## Comparing lattice parameter c and volume per atom across crystals of space group P4_2/mnm

Below are 6 crystals of space group P4_2/mnm. Their lattice parameter c and volume per atom come from calculations with rSCAN in VASP 6.6.1.

\begin{tabular}{lrr}
\hline
crystal & c (Å) & volume per atom (Å³) \\
\hline
BeO & 2.6789 & 7.081 \\
GeO2 & 2.8859 & 9.386 \\
TiO2 & 2.9601 & 10.429 \\
TaO2 & 2.8623 & 11.736 \\
ZnO & 3.2544 & 12.386 \\
ZnSe & 4.0277 & 23.855 \\
\hline
\end{tabular}

The largest volume per atom belongs to ZnSe, with 23.855 Å³. The smallest volume per atom belongs to BeO, with 7.081 Å³. Crystals with a larger volume per atom mostly have a larger lattice parameter c as well. This is a trend, not a strict rule. TaO2 and GeO2 go against this trend. The volume per atom of TaO2 is larger (11.736 Å³ against 9.386 Å³). But its lattice parameter c is smaller (2.8623 Å against 2.8859 Å).